# Crystals that contain boron, calculated effective electron mass, elastic constant C13, elastic constant C44 and bulk modulus

The table below lists the effective electron mass, elastic constant C13, elastic constant C44 and bulk modulus of 10 crystals that contain boron, as calculated with r2SCAN in the unnamed code.

| crystal | structure | electron mass (mₑ) | C13 (GPa) | C44 (GPa) | bulk modulus (GPa) |
|---|---|---|---|---|---|
| GaAg2BTe4 | I-4 | 0.104 | 45 | 26.5 | 53.05 |
| GaAg2BSe4 | I-4 | 0.128 | 57 | 10.0 | 66.73 |
| BaScBO3F2 | P-62c | 2.036 | 36 | 40.1 | 69.26 |
| BaInBO3F2 | P-62c | 0.510 | 34 | 34.3 | 70.76 |
| GaBP2 | R3m | 0.313 | 48 | 79.7 | 112.65 |
| GaBP2 | P-4m2 | 0.256 | 70 | 107.4 | 118.47 |
| In5BN6 | P31m | 0.064 | 104 | 66.6 | 161.95 |
| GaBO3 | R-3c | 0.572 | 113 | 93.5 | 215.06 |
| B2PN | P-4m2 | 0.302 | 111 | 250.6 | 231.08 |
| AlGaBN3 | P3m1 | 0.405 | 105 | 110.0 | 232.33 |

No clear relation between the effective electron mass and the elastic constant C44 is seen in this table. The largest effective electron mass in the table is found for BaScBO3F2 (2.036 mₑ), the smallest for In5BN6 (0.064 mₑ).